### Summary of distance to the site's neighbours and substitution energy for iodine-doped crystals

The distance to the site's neighbours and substitution energy of 13 iodine-doped crystals were calculated with UPET 0.3.1 at the PET-OMat-S+D3(BJ) level and are collected in the table.

```
crystal     crystal structure                                                               defect  mean distance to neighbours (Å)  substitution energy (eV)
W2Mo2Se7S                  Cm                                            I-doped, cell of 24 atoms                            2.718                      0.97
ZrSnSeS3                 P3m1                                            I-doped, cell of 24 atoms                            2.951                     −0.12
WS2                  P6_3/mmc                                            I-doped, cell of 24 atoms                            2.757                      1.75
MoSeS                  P6_3mc  I-doped, +1.5% biaxial strain in the (0001) plane, cell of 24 atoms                            2.726                      1.24
GaIn3Se3S                P3m1                                            I-doped, cell of 32 atoms                            2.943                      0.47
ZrSeS                    P3m1                                            I-doped, cell of 27 atoms                            2.961                     −0.19
Mg2TeSe                 P-4m2                                            I-doped, cell of 32 atoms                            2.921                      0.31
Hf2TiSe3S3               P3m1                                            I-doped, cell of 36 atoms                            2.847                     −0.27
Ga2SeS                  P-6m2                                            I-doped, cell of 32 atoms                            2.763                      1.04
ZrTiSeS3                 P3m1                                            I-doped, cell of 24 atoms                            2.827                     −0.29
MgZn2SeS2                P3m1  I-doped, +1.5% biaxial strain in the (0001) plane, cell of 24 atoms                            2.769                      1.09
SnSeS                    P2/m                                            I-doped, cell of 24 atoms                            3.042                     −0.17
Hf2PtS6                 P-3m1                                            I-doped, cell of 36 atoms                            2.910                      0.83
```

The highest substitution energy belongs to I-doped WS2 (1.75 eV), the lowest substitution energy to I-doped ZrTiSeS3 (−0.29 eV). The substitution energy generally runs against the distance to the site's neighbours: where one is larger, the other is usually lower. The tendency does not hold for I-doped ZrSnSeS3 against I-doped ZrTiSeS3: the distance to the site's neighbours is larger for I-doped ZrSnSeS3 (2.951 Å against 2.827 Å), whereas its substitution energy is higher (−0.12 eV against −0.29 eV). I-doped GaIn3Se3S and I-doped Hf2TiSe3S3 go against the tendency too. Although the distance to the site's neighbours of I-doped GaIn3Se3S (2.943 Å) is larger than that of I-doped Hf2TiSe3S3 (2.847 Å), the substitution energy of I-doped GaIn3Se3S (0.47 eV) is higher than that of I-doped Hf2TiSe3S3 (−0.27 eV). The mean substitution energy is −0.20 eV for the 3 crystals that contain zirconium and 0.73 eV for the others.